Longitudinal speed of sound, elastic constant C12, elastic constant C11 and mean nearest-neighbour distance across crystals of space group P3m1

Below are longitudinal speed of sound, elastic constant C12, elastic constant C11 and mean nearest-neighbour distance of 10 crystals of space group P3m1. None of the values is measured. They were computed in MACE with MACE-MPA-0. These are calculated crystals. Some have not been made and exist only on paper. The calculations do not show which can be.

```
crystal	longitudinal speed of sound (km/s)	C12 (GPa)	C11 (GPa)	mean nearest-neighbour distance (Å)
ScCuTe2	3.885	43	89.81	2.6655
BeHg2Te3	2.973	31	60.28	2.6652
AlCuRh	5.178	90	208.40	2.5173
CoNi2Pd	5.618	163	325.45	2.5034
Al4Co3Ni4	5.999	141	261.60	2.3853
Zr3Al2MoN2	6.218	79	215.02	2.3842
ZrHf2TaN4	6.267	172	504.03	2.2438
TaWMo2C4	7.070	257	609.61	2.1978
HfCr5CN5	7.156	138	364.45	2.0593
GaInN2	5.595	71	191.78	2.0143
```

At the top of the elastic constant C11 range is TaWMo2C4, with 609.61 GPa. At the bottom is BeHg2Te3, with 60.28 GPa. Sorting by elastic constant C12 roughly sorts by elastic constant C11 too. The crystals with a higher elastic constant C12 mostly show a higher elastic constant C11. Compare AlCuRh with Zr3Al2MoN2. The elastic constant C12 of AlCuRh is higher, at 90 GPa against 79 GPa. The elastic constant C11 of AlCuRh is lower, at 208.40 GPa against 215.02 GPa. This breaks the trend.